For each of 11 films with (110) faces that contain lead, the band gap and mean nearest-neighbour distance given in the table were obtained from PBE calculations carried out with VASP.

| crystal | crystal structure | film | band gap (eV) | mean nearest-neighbour distance (Å) |
|---|---|---|---|---|
| NaPb2Bi3(110) | – | 7 Å, Pb at the surface | 0.0 | 3.445 |
| NaTl3Pb2(110) | – | 8 Å, Pb at the surface | 0.0 | 3.319 |
| In3Pb2Te5(110) | – | 11 Å, Pb at the surface | 0.0 | 3.076 |
| LiPb(110) | CsCl type | 5.0 Å | 0.0 | 3.036 |
| Mg2Pb(110) | – | 10 Å, Pb at the surface | 0.0 | 2.957 |
| Pb2SeS(110) | P4/mmm | 9.2 Å | 0.8 | 2.948 |
| BaPbCl4(110) | – | 10 Å, Pb at the surface | 3.6 | 2.929 |
| Pb2TeS(110) | P4/mmm | 12.6 Å | 0.7 | 2.913 |
| Mg4SiPb(110) | – | 10 Å, Si at the surface | 0.0 | 2.793 |
| GePb(110) | zinc blende | 9.1 Å | 0.0 | 2.785 |
| Mg6Si5Pb4(110) | – | 11 Å, Pb at the surface | 0.0 | 2.752 |

Within this set, the band gap offers no reliable guide to the mean nearest-neighbour distance. Of all entries, NaPb2Bi3(110) has the largest mean nearest-neighbour distance and Mg6Si5Pb4(110) the smallest mean nearest-neighbour distance, at 3.445 Å and 2.752 Å respectively.